### Computed longitudinal speed of sound and elastic constant C44 of crystals of space group I-4m2 that contain sulfur

The values of longitudinal speed of sound and elastic constant C44 below were calculated, not measured. They cover 12 crystals of space group I-4m2 that contain sulfur and were obtained with PBEsol in Quantum ESPRESSO. No calculation was needed for the mean atomic mass. The formula gives it.

```
crystal     longitudinal speed of sound (km/s)  C44 (GPa)  mean atomic mass (u)
Hg3Se2S                                    3.0       21.9                 132.0
Cd2HgSeS2                                  3.6       23.4                  94.8
Zn2HgSe2S                                  3.9       31.8                  86.9
Cd3SeS2                                    4.0       24.3                  80.1
Zn2HgS3                                    4.4       35.9                  71.3
Zn5TeSe2S2                                 4.6       39.0                  67.7
MgZn2Se2S                                  4.7       28.3                  57.5
Mg3Se2S                                    5.0       23.5                  43.8
Zn3SeS2                                    5.1       44.5                  56.5
MgZn2SeS2                                  5.1       34.9                  49.7
Mg3SeS2                                    5.5       25.3                  36.0
Zn2BeSeS2                                  5.5       48.9                  47.1
```

The mean longitudinal speed of sound is 3.7 km/s among the 4 crystals that contain mercury. It is 4.9 km/s among the others. On the whole, the mean atomic mass drops as the longitudinal speed of sound rises. The tendency does not hold for Zn3SeS2 and Mg3Se2S. Zn3SeS2 has a higher longitudinal speed of sound (5.1 km/s vs. 5.0 km/s). Its mean atomic mass is nonetheless higher (56.5 u vs. 43.8 u).